# Results for films that contain aluminium: electron affinity, ionisation energy and band gap

Using ABINIT, PBE calculations were carried out for 8 films that contain aluminium. The table holds their calculated electron affinity, ionisation energy and band gap. All structures were taken from prior relaxations with PBEsol.

```
crystal	crystal structure	film	electron affinity (eV)	ionisation energy (eV)	band gap (eV)
Al2O3(0001)	–	9 Å, Al at the surface	1.76	6.65	4.887
Al2Si2O7(001)	C2/c	8.8 Å	2.14	6.91	4.774
AlH3(010)	Pnnm	3.7 Å	2.94	6.19	3.243
AlN(110)	zinc blende	13.9 Å	2.90	5.62	2.715
Al3InO6(0001)	–	9 Å, In at the surface	2.41	4.52	2.111
AlGa2P3(11-20)	P3m1	3.9 Å	3.76	5.71	1.953
AlP(110)	zinc blende	9.7 Å	4.73	5.72	0.990
Sc5AlN6(10-10)	P31m	5.4 Å	2.10	3.02	0.928
```

The ionisation energy mostly rose with the band gap across the table. AlN(110) (band gap 2.715 eV, ionisation energy 5.62 eV) and AlP(110) (band gap 0.990 eV, ionisation energy 5.72 eV) did not fit: the crystal with the larger band gap had the lower ionisation energy. The highest ionisation energy in the table belonged to Al2Si2O7(001) (6.91 eV), the lowest to Sc5AlN6(10-10) (3.02 eV).